The following table gives calculated values for 12 crystals that contain tungsten. The bulk modulus, Young's modulus and formation energy were computed with SevenNet-0, and all runs were performed with SevenNet 0.13.0.

```json
[
  {"crystal": "NbW3", "structure": "Cmmm", "bulk modulus (GPa)": 250.48, "Young's modulus (GPa)": 69.8, "formation energy (eV/atom)": -0.08},
  {"crystal": "NbW", "structure": "CsCl type", "bulk modulus (GPa)": 248.30, "Young's modulus (GPa)": 113.1, "formation energy (eV/atom)": -0.14},
  {"crystal": "WMoSi4", "structure": "P2", "bulk modulus (GPa)": 205.21, "Young's modulus (GPa)": 114.4, "formation energy (eV/atom)": -0.45},
  {"crystal": "ZrHfCr2W2", "structure": "Imm2", "bulk modulus (GPa)": 198.02, "Young's modulus (GPa)": 118.6, "formation energy (eV/atom)": -0.21},
  {"crystal": "ZrW3C2", "structure": "P6_3/mmc", "bulk modulus (GPa)": 207.77, "Young's modulus (GPa)": 118.7, "formation energy (eV/atom)": 0.02},
  {"crystal": "ZrTiW2Si4", "structure": "Pmm2", "bulk modulus (GPa)": 178.27, "Young's modulus (GPa)": 128.2, "formation energy (eV/atom)": -0.38},
  {"crystal": "Ta2W2Si5Ge3", "structure": "Pm", "bulk modulus (GPa)": 168.73, "Young's modulus (GPa)": 144.7, "formation energy (eV/atom)": -0.26},
  {"crystal": "WMoSi4", "structure": "C2/m", "bulk modulus (GPa)": 212.78, "Young's modulus (GPa)": 159.8, "formation energy (eV/atom)": -0.49},
  {"crystal": "W2Si3Ge", "structure": "C2/m", "bulk modulus (GPa)": 191.24, "Young's modulus (GPa)": 160.4, "formation energy (eV/atom)": -0.30},
  {"crystal": "WMoSi4", "structure": "Imma", "bulk modulus (GPa)": 212.54, "Young's modulus (GPa)": 163.5, "formation energy (eV/atom)": -0.49},
  {"crystal": "V2W2Si5Ge3", "structure": "Pm", "bulk modulus (GPa)": 187.66, "Young's modulus (GPa)": 181.4, "formation energy (eV/atom)": -0.29},
  {"crystal": "ZrW2MoN4", "structure": "P2/m", "bulk modulus (GPa)": 354.93, "Young's modulus (GPa)": 315.9, "formation energy (eV/atom)": -0.60}
]
```

Crystals with a higher Young's modulus tend to have a lower formation energy, although the relation is not strict. The comparison of Ta2W2Si5Ge3 with WMoSi4 (P2) runs against this tendency. Although the Young's modulus of Ta2W2Si5Ge3 is higher, at 144.7 GPa compared with 114.4 GPa, its formation energy of -0.26 eV/atom is higher than the -0.45 eV/atom of WMoSi4 (P2). At the upper end of the range, ZrW3C2 reaches a formation energy of 0.02 eV/atom. At the lower end stands ZrW2MoN4, with -0.60 eV/atom. NbW and WMoSi4 (P2) have nearly the same Young's modulus (113.1 GPa and 114.4 GPa) but clearly different values of formation energy (-0.14 eV/atom and -0.45 eV/atom). A distinction can be drawn between the 4 crystals that contain molybdenum, with a mean formation energy of -0.51 eV/atom, and the rest, with -0.20 eV/atom.

It should be stated that calculations of this kind do not establish whether all of these crystals can be made, and some of them exist only on paper.